# Mean nearest-neighbour distance and net spin moment per atom of crystals that contain sulfur

What follows are the calculated mean nearest-neighbour distance and net spin moment per atom of 7 crystals that contain sulfur. The method was rev-vdW-DF2, and the program was VASP 6.6.1.

```
crystal            mean nearest-neighbour distance (Å)  net moment per atom (μB)
Re4TeSe5S2 (P3m1)                                 2.52                      0.03
ZrHfVS6 (P3m1)                                    2.50                      0.11
VWSe2S2 (P-6m2)                                   2.45                      0.14
MnS2 (Pnnm)                                       2.23                      0.31
Cr3CoS4Br4 (Amm2)                                 2.37                      0.75
MnTeS (P2/m)                                      2.43                      0.89
MnS2 (R-3m)                                       2.32                      0.93
```

In most cases, the crystals with the larger net spin moment per atom show the smaller mean nearest-neighbour distance. Compare MnTeS with MnS2 (Pnnm). The net spin moment per atom is 0.89 μB for MnTeS and 0.31 μB for MnS2 (Pnnm). The mean nearest-neighbour distance is 2.43 Å for MnTeS and 2.23 Å for MnS2 (Pnnm). So MnTeS has the larger net spin moment per atom but the larger mean nearest-neighbour distance. Crystals that contain manganese number 3 here. They have a mean net spin moment per atom of 0.71 μB, while the others have one of 0.26 μB.